**Calculated values of formation energy, volume per atom and band gap across crystals of space group C2/m that contain lead**

Below we give the formation energy, volume per atom and band gap for 12 crystals of space group C2/m that contain lead, as calculated with PBEsol in GPAW 26.7.0. We obtain the mean atomic mass from the chemical formula, not from the calculations.

```
crystal      mean atomic mass (u)  formation energy (eV/atom)  volume per atom (Å³)  band gap (eV)
AlPb                          117                       0.190                  23.8            0.0
Si5Pb                          58                       0.183                  22.7            0.0
GaPb                          138                       0.040                  24.0            0.0
InPb                          161                       0.004                  27.6            0.0
Tl2PbSe3                      142                      −0.333                  26.9            0.0
SnPb4Te3S2                    139                      −0.380                  29.7            0.0
Pb4Te3Se                      161                      −0.400                  31.9            0.5
Pb4TeSe2S                     143                      −0.479                  28.7            0.3
Cs2PbSe3                      118                      −0.759                  40.1            1.0
Ba3Pb3P4S16                    64                      −0.834                  23.9            1.6
Ba3V4Pb3S16                    67                      −0.986                  24.9            0.9
Ti4Pb2Cl2O9                    48                      −2.469                  14.5            2.0
```

The table spans volume per atom values between 14.5 Å³, for Ti4Pb2Cl2O9, and 40.1 Å³, for Cs2PbSe3. The mean atomic mass and the volume per atom follow a common trend: where the mean atomic mass is higher, the volume per atom is usually larger too. Compared with Cs2PbSe3, InPb has a higher mean atomic mass (161 u against 118 u), yet a smaller volume per atom (27.6 Å³ against 40.1 Å³), contrary to the trend. Averaged over the 4 crystals that contain selenium, the volume per atom is 31.9 Å³. The other crystals give a mean of 23.9 Å³. AlPb and Cs2PbSe3 show that a similar mean atomic mass (117 u, 118 u) does not imply a similar volume per atom (23.8 Å³, 40.1 Å³). The volume per atom grows steadily through AlPb 23.8 Å³, GaPb 24.0 Å³, InPb 27.6 Å³, where a single element descends its group.